The table below lists the outward shift of the neighbours, maximum atomic spin moment and defect formation energy of 11 indium vacancies in crystals that contain nitrogen, all calculated with PBE in VASP.

| crystal | crystal structure | defect | mean outward shift of neighbours (Å) | max. spin moment of an atom (μB) | defect formation energy (eV) |
|---|---|---|---|---|---|
| In6P5N | C222 | In vacancy (next to 1 N), cell of 23 atoms | 0.49 | 0.4 | 3.92 |
| GaIn5N6 | P3m1 | In vacancy (site 2 of 5), cell of 35 atoms | 0.23 | 0.5 | 6.02 |
| Sc3AlIn2N6 | P3m1 | In vacancy (site 2 of 2), cell of 35 atoms | 0.21 | 0.6 | 6.05 |
| GdInN2 | R-3m | In vacancy, cell of 27 atoms | 0.19 | 6.7 | 4.02 |
| AlIn2N3 | P3m1 | In vacancy (site 2 of 4), cell of 35 atoms | 0.15 | 0.5 | 6.09 |
| Ga3InN4 | P6_3mc | In vacancy, cell of 31 atoms | 0.14 | 0.5 | 5.32 |
| GaInN2 | P-4m2 | In vacancy, cell of 31 atoms | 0.14 | 0.4 | 5.44 |
| AlGaIn2N4 | P3m1 | In vacancy (site 1 of 2), cell of 31 atoms | 0.13 | 0.5 | 5.62 |
| AlIn3N4 | Pm | In vacancy (site 2 of 3), cell of 31 atoms | 0.12 | 0.4 | 5.86 |
| AlGaIn3N5 | R3m | In vacancy (site 2 of 3), cell of 29 atoms | 0.11 | 0.5 | 5.61 |
| Al3GaIn2N6 | P3m1 | In vacancy (site 2 of 2), cell of 35 atoms | 0.04 | 0.5 | 5.11 |

Of all the crystals in the table, the In vacancy in In6P5N has the largest outward shift of the neighbours, at 0.49 Å, and the In vacancy in Al3GaIn2N6 the smallest outward shift of the neighbours, at 0.04 Å. We looked for a connection between outward shift of the neighbours and maximum atomic spin moment in these data but found none that is clear. Each defect here is neutral, and its energy is counted for atoms exchanged with the pure elements.